Using PBE as implemented in VASP 6.6.1, we computed the band gap, formation energy and transverse speed of sound of 7 crystals of space group R3m that contain silver. The table below summarizes these values.

| crystal | band gap (eV) | formation energy (eV/atom) | transverse speed of sound (km/s) |
|---|---|---|---|
| ScAgS2 | 1.2 | -1.22 | 2.4 |
| CrAgS2 | 0.8 | -0.48 | 2.4 |
| CuAgBr2 | 0.4 | -0.36 | 1.2 |
| Cu3AgSO | 1.1 | -0.25 | 1.2 |
| AgSbS2 | 0.4 | -0.13 | 1.7 |
| Li2Ag | 0.0 | -0.11 | 1.6 |
| Al2CuAg | 0.0 | -0.04 | 2.5 |

Sorting the crystals by transverse speed of sound brings no visible order to their band gap.